## Computed mean nearest-neighbour distance, density and lattice parameter c for crystals of space group P6/mmm that contain boron

The table collects PBE results from ABINIT for the mean nearest-neighbour distance, density and lattice parameter c of 11 crystals of space group P6/mmm that contain boron.

| crystal | mean nearest-neighbour distance (Å) | density (g/cm³) | c (Å) |
|---|---|---|---|
| ZrB2 | 2.070 | 6.1 | 3.54 |
| ScB2 | 2.053 | 3.7 | 3.52 |
| HfB2 | 2.050 | 11.1 | 3.49 |
| Hf3NbB8 | 2.035 | 10.1 | 3.46 |
| MgB2 | 2.018 | 2.6 | 3.52 |
| HfNb3B8 | 2.017 | 8.0 | 3.36 |
| NbB2 | 2.012 | 6.8 | 3.33 |
| TaB2 | 2.006 | 12.2 | 3.33 |
| MoB2 | 1.969 | 7.4 | 3.32 |
| TiB2 | 1.960 | 4.5 | 3.23 |
| VB2 | 1.919 | 5.1 | 3.03 |

ZrB2 has the largest lattice parameter c in the table (3.54 Å), and VB2 has the smallest lattice parameter c (3.03 Å). In most cases, the crystal with the larger lattice parameter c also has the larger mean nearest-neighbour distance. The tendency does not hold for MgB2 and HfB2. With a lattice parameter c of 3.52 Å, MgB2 exceeds HfB2 (3.49 Å) in this respect, but its mean nearest-neighbour distance of 2.018 Å is smaller than that of HfB2, which is 2.050 Å. Moving one element down its group gives the series TiB2 3.23 Å, ZrB2 3.54 Å, HfB2 3.49 Å, but the lattice parameter c does not change in one direction.